Maximum shift of a host atom and defect formation energy for a set of point defects in crystals that contain zinc

The maximum shift of a host atom and defect formation energy of 11 point defects in crystals that contain zinc were computed with r2SCAN in VASP 6.6.1. The table collects the results.

```
crystal      crystal structure                                               defect  max. shift of a host atom (Å)  defect formation energy (eV)
Mg5ZnO6                   C2/m  O vacancy (next to 4 Mg and 2 Zn), cell of 23 atoms                           0.37                         6.175
Mg3Zn2CdSe6               P3m1    Mg-on-Zn antisite (site 2 of 2), cell of 36 atoms                           0.09                        −1.349
Zn2In2S5                     –    In vacancy (4-fold site), sheet, cell of 35 atoms                           0.38                         1.988
ZnCdO2                    P3m1           Cd vacancy (site 1 of 3), cell of 35 atoms                           0.23                         5.111
TiZn                 CsCl type                         Ti vacancy, cell of 31 atoms                           0.16                         1.565
MgZnCd4S6                 P3m1                    Cu interstitial, cell of 37 atoms                           0.19                         2.381
MgZn2Cd3O6                P3m1            O vacancy (site 4 of 6), cell of 35 atoms                           0.52                         3.612
ZnGa2O4                 spinel                  Ga-on-Zn antisite, cell of 28 atoms                           0.05                         1.368
ZnAl2O4                 spinel                  Al-on-Zn antisite, cell of 28 atoms                           0.14                         0.093
MgZn2Se3                  P3m1                  Zn-on-Mg antisite, cell of 24 atoms                           0.09                         1.201
ZnS                   wurtzite                    Cu interstitial, cell of 37 atoms                           0.10                         3.134
```

The maximum shift of a host atom ranges from 0.05 Å for the Ga-on-Zn antisite in ZnGa2O4 to 0.52 Å for the O vacancy in MgZn2Cd3O6. The maximum shift of a host atom tends to be larger in crystals whose defect formation energy is higher. The tendency does not hold for the O vacancy in Mg5ZnO6 and the O vacancy in MgZn2Cd3O6. Although the defect formation energy of the O vacancy in Mg5ZnO6 is higher (6.175 eV against 3.612 eV), its maximum shift of a host atom is smaller (0.37 Å against 0.52 Å). Defect energies are given for neutral defects, with atoms exchanged with the pure elements.